Here are minimum direct gaps for 12 crystals that contain tellurium. None of these are measured. They were calculated with r2SCAN+rVV10 in VASP 6.6.1. These calculations start from structures relaxed with r2SCAN+D3(BJ). Mean atomic mass comes from the formula alone. No calculation is needed.

```
crystal     structure  minimum direct gap (eV)  mean atomic mass (u)
W4TeSe7            Pm                    1.260                 118.0
AlGeTe3         P-31m                    1.464                  96.5
AlTe             R-3m                    2.011                  77.3
Ga8Te4Se3S       P3m1                    0.542                  83.6
BiSbTe3           R3m                    0.453                 142.7
As2TeS2        I4_1md                    1.660                  68.3
Bi3SbTe6           Cm                    0.553                 151.4
Sb2TeS2        I4_1md                    1.672                  87.0
Sn4TeS7          P3m1                    1.113                  68.9
BiSbTe2Se          Pm                    0.395                 133.0
GeSnBi4Te8         Cm                    0.268                 146.3
Hf2TeSe2S          Pm                    0.468                 112.4
```

- Sort the crystals by mean atomic mass. The minimum direct gap then mostly falls along the list. So a higher mean atomic mass tends to go with a smaller minimum direct gap.
- W4TeSe7 and Ga8Te4Se3S are one exception. The mean atomic mass of W4TeSe7 is higher (118.0 u against 83.6 u). But its minimum direct gap is larger (1.260 eV against 0.542 eV).
- Split the table in two. The 4 crystals that contain bismuth have a mean minimum direct gap of 0.417 eV. The rest have a mean of 1.274 eV.